# Table of band gaps: crystals of space group Cm that contain tellurium

For 10 crystals of space group Cm that contain tellurium, band gaps were calculated with SCAN, using VASP. The table gives the results. These calculations used structures already relaxed with PBEsol. The mean atomic mass is not a calculated result. It follows from the formula.

```json
[
  {"crystal": "CdNiTe2", "mean atomic mass (u)": 107, "band gap (eV)": 0.00},
  {"crystal": "InSbTe2S", "mean atomic mass (u)": 105, "band gap (eV)": 0.00},
  {"crystal": "Mg4TeSe3", "mean atomic mass (u)": 58, "band gap (eV)": 2.62},
  {"crystal": "MnCdTe2", "mean atomic mass (u)": 106, "band gap (eV)": 1.51},
  {"crystal": "In3SbTe5Se", "mean atomic mass (u)": 118, "band gap (eV)": 0.00},
  {"crystal": "Li2Mn3Te4", "mean atomic mass (u)": 77, "band gap (eV)": 0.17},
  {"crystal": "Ge2Sb2Te5", "mean atomic mass (u)": 114, "band gap (eV)": 0.00},
  {"crystal": "Ge2Sb2Te3Se2", "mean atomic mass (u)": 103, "band gap (eV)": 0.00},
  {"crystal": "MgZn3Te4", "mean atomic mass (u)": 91, "band gap (eV)": 1.70},
  {"crystal": "Ge3TeSeS", "mean atomic mass (u)": 76, "band gap (eV)": 0.40}
]
```

Split the table into the 4 crystals that contain antimony and the rest. The mean band gap is 0.00 eV in the first group and 1.07 eV in the second. Mostly, the mean atomic mass is lower in crystals whose band gap is larger. Against the trend, MnCdTe2 has a larger band gap than Li2Mn3Te4, 1.51 eV against 0.17 eV, and a mean atomic mass that is higher, 106 u against 77 u. Also against the tendency: MgZn3Te4 has a larger band gap than Ge3TeSeS (1.70 eV and 0.40 eV), while its mean atomic mass is higher (91 u and 76 u).